## Maximum shift of a host atom and outward shift of the neighbours in a set of point defects in crystals that contain nickel

UPET was used with PET-OMat-S for all entries. The table holds maximum shift of a host atom and outward shift of the neighbours. It covers 16 point defects in crystals that contain nickel.

```
crystal	crystal structure	defect	max. shift of a host atom (Å)	mean outward shift of neighbours (Å)
Ni7Sn4	P-6m2	Ni vacancy (site 2 of 4), cell of 32 atoms	0.293	0.004
Al5Ni	P2/m	Ni-on-Al antisite (next to 8 Al and 4 Ni), cell of 36 atoms	0.196	-0.035
NiCuSe2	P3m1	Ni vacancy (next to 3 Ni and 3 Se), cell of 35 atoms	0.179	0.079
CaNi4Si2Pb	P-6m2	Pb vacancy, cell of 31 atoms	0.141	0.051
NiPdSi2	P2_1/m	Si vacancy (8-fold site), cell of 31 atoms	0.135	0.008
Be4NiSi	F-43m	Ni-on-Be antisite, cell of 24 atoms	0.110	0.040
Co3NiSi8	I4/mmm	Co vacancy (site 2 of 2), cell of 23 atoms	0.103	-0.069
Ni3IrSi2Ge2	I4mm	Si-on-Ge antisite (6-fold site), cell of 32 atoms	0.096	-0.074
FeNiB2	I-4m2	Fe vacancy, cell of 31 atoms	0.089	-0.010
Fe6NiPt	Fm-3m	Pt vacancy, cell of 31 atoms	0.079	-0.079
Ni3Sn	P6_3/mmc	Ni-on-Sn antisite, cell of 24 atoms	0.078	-0.074
Ni20Sn3B6	Fm-3m	B vacancy, cell of 28 atoms	0.050	0.010
YNiBi	half-Heusler	Bi-on-Y antisite, cell of 24 atoms	0.048	-0.011
NiH	rock salt	H vacancy, cell of 31 atoms	0.031	-0.012
V6Ni16Si7	Fm-3m	Ni-on-Si antisite (site 2 of 2), cell of 29 atoms	0.026	0.021
NiRu3	P-6m2	Ru-on-Ni antisite, +1% biaxial strain in the (0001) plane, cell of 36 atoms	0.024	0.006
```

The Ni vacancy in Ni7Sn4 has the largest maximum shift of a host atom in the table, at 0.293 Å. The Ru-on-Ni antisite in NiRu3 has the smallest, at 0.024 Å. There is no clear trend between the outward shift of the neighbours and the maximum shift of a host atom. High and low values are mixed.